This table covers 10 point defects in crystals that contain silicon. It gives their outward shift of the neighbours, maximum shift of a host atom, defect formation energy and gap between filled and empty levels, calculated with PBEsol. The program was VASP.

\begin{tabular}{lrrrrrr}
\hline
crystal & crystal structure & defect & mean outward shift of neighbours (Å) & max. shift of a host atom (Å) & defect formation energy (eV) & gap between filled and empty levels (eV) \\
\hline
MgZnSi2N4 & P2\_1 & Mg-on-Zn antisite, cell of 32 atoms & 0.0 & 0.045 & -1.538 & 3.7 \\
SiGe5 & Cm & Si-on-Ge antisite (site 3 of 5), +1.5\% biaxial strain in the (11-20) plane, cell of 24 atoms & 0.0 & 0.045 & -0.106 & 0.0 \\
CdCu2SiSe4 & I-4 & Cd vacancy, cell of 31 atoms & -0.2 & 0.247 & 1.506 & 0.0 \\
Si & R-3 & Si vacancy (site 1 of 2), −1\% biaxial strain in the (0001) plane, cell of 31 atoms & -0.4 & 1.139 & 2.309 & 0.0 \\
Si4SnC5 & I-4 & Sn-on-Si antisite, cell of 30 atoms & 0.2 & 0.215 & 2.682 & 1.5 \\
Si3Ge2 & Imm2 & Ge vacancy (next to 4 Ge), cell of 29 atoms & -0.3 & 0.402 & 2.696 & 0.0 \\
SiC & P6\_3mc & C vacancy (site 3 of 3), cell of 47 atoms & 0.0 & 0.079 & 3.849 & 0.1 \\
ZrSiO4 & I4\_1/a & Si-on-Zr antisite, cell of 24 atoms & -0.1 & 0.348 & 6.087 & 3.1 \\
Mg2SiO4 & Imma & Mg vacancy (site 2 of 3), cell of 27 atoms & 0.1 & 0.185 & 8.895 & 0.0 \\
Si3GeO8 & P-4 & Si vacancy (site 1 of 2), cell of 23 atoms & -0.2 & 0.547 & 15.607 & 1.0 \\
\hline
\end{tabular}

The outward shift of the neighbours is largest for the Sn-on-Si antisite in Si4SnC5, 0.2 Å, and smallest for the Si vacancy in Si, -0.4 Å. There is a negative tendency. Where the maximum shift of a host atom is larger, the outward shift of the neighbours is mostly smaller. Compare the Sn-on-Si antisite in Si4SnC5 and the Mg-on-Zn antisite in MgZnSi2N4. The maximum shift of a host atom of the Sn-on-Si antisite in Si4SnC5 is larger: 0.215 Å against 0.045 Å. But its outward shift of the neighbours is larger: 0.2 Å against 0.0 Å.

Each defect is neutral. Its energy assumes atoms are exchanged with the pure elements.